**Crystals that contain carbon: calculated minimum direct gap, volume per atom and density**

For each of 10 crystals that contain carbon, the minimum direct gap, volume per atom and density were calculated using r2SCAN as implemented in the unnamed code, and the results are collected in the following table.

<table>
<tr><th>crystal</th><th>structure</th><th>minimum direct gap (eV)</th><th>volume per atom (Å³)</th><th>density (g/cm³)</th></tr>
<tr><td>Si4GeC5</td><td>P3m1</td><td>3.410</td><td>10.643</td><td>3.82</td></tr>
<tr><td>Mg2C</td><td>antifluorite</td><td>1.956</td><td>13.286</td><td>2.53</td></tr>
<tr><td>Mg2C3</td><td>C2/m</td><td>2.645</td><td>10.843</td><td>2.59</td></tr>
<tr><td>ZrSi4C5</td><td>P3m1</td><td>1.279</td><td>11.462</td><td>3.82</td></tr>
<tr><td>ScIn3C3</td><td>P6_3/mmc</td><td>0.616</td><td>15.464</td><td>6.53</td></tr>
<tr><td>Si4SnC5</td><td>P3m1</td><td>2.696</td><td>11.419</td><td>4.23</td></tr>
<tr><td>ScAl3C3</td><td>P6_3/mmc</td><td>1.722</td><td>11.580</td><td>3.32</td></tr>
<tr><td>Na2CO3</td><td>P6_3/mmc</td><td>3.984</td><td>12.039</td><td>2.44</td></tr>
<tr><td>ScGa3C3</td><td>P6_3/mmc</td><td>1.825</td><td>12.070</td><td>5.70</td></tr>
<tr><td>LuIn3C3</td><td>P6_3/mmc</td><td>0.482</td><td>15.968</td><td>8.25</td></tr>
</table>

The values of minimum direct gap span the interval between 0.482 eV, for LuIn3C3, and 3.984 eV, for Na2CO3. As a rule, though not in every case, the density is lower for crystals whose minimum direct gap is larger. A comparison of Si4GeC5 and Mg2C runs against this tendency. Si4GeC5 has the larger minimum direct gap of the two (3.410 eV against 1.956 eV), while its density (3.82 g/cm³) is higher than that of Mg2C (2.53 g/cm³). The minimum direct gap neither rises nor falls consistently on going down the group in the series ScAl3C3 1.722 eV, ScGa3C3 1.825 eV, ScIn3C3 0.616 eV.